Crystals that contain selenium: bulk modulus, minimum optical phonon frequency, volume per atom and Young's modulus

Here we look at 12 crystals that contain selenium. Their bulk modulus, minimum optical phonon frequency, volume per atom and Young's modulus were calculated in VASP with PBEsol, and the table below shows the results.

| crystal | bulk modulus (GPa) | min. optical phonon at Γ (cm⁻¹) | volume per atom (Å³) | Young's modulus (GPa) |
|---|---|---|---|---|
| Ni3Se2 (R32) | 124.6 | 158.05 | 14.534 | 140 |
| Zn2SeS (R-3m) | 90.7 | −54.48 | 17.056 | 112 |
| LiAl3As2Se2 (P-4m2) | 51.8 | 60.28 | 22.887 | 64 |
| KLiSe (P4/nmm) | 26.2 | 91.35 | 23.804 | 40 |
| Zn6Te3SeS2 (P31m) | 59.1 | 46.99 | 24.003 | 69 |
| Zn2HgSe3 (Imm2) | 61.0 | 33.54 | 24.369 | 61 |
| MgZn2CdSe4 (Pm) | 56.2 | 37.36 | 24.726 | 54 |
| HgPbSe2 (P4/mmm) | 58.7 | 24.04 | 25.619 | 58 |
| LiIn2AgSe4 (I-4) | 41.4 | 38.24 | 26.564 | 37 |
| Hg2SeS (R3m) | 55.2 | 21.95 | 27.235 | 41 |
| Ba3GeSe4 (Pm-3m) | 42.5 | −155.25 | 32.884 | 57 |
| K4SeS (R-3m) | 18.7 | 60.21 | 34.896 | 24 |

- Of all the crystals here, K4SeS has the largest volume per atom (34.896 Å³), while Ni3Se2 has the smallest (14.534 Å³).
- Crystals with a higher Young's modulus tend to have a smaller volume per atom.
- Contrary to this tendency, HgPbSe2 has a higher Young's modulus than KLiSe (58 GPa against 40 GPa), while its volume per atom is larger (25.619 Å³ against 23.804 Å³).

A negative number in this table of phonon frequencies does not describe a real vibration with a minus sign but an imaginary frequency, and its presence means the structure would not stay in this form.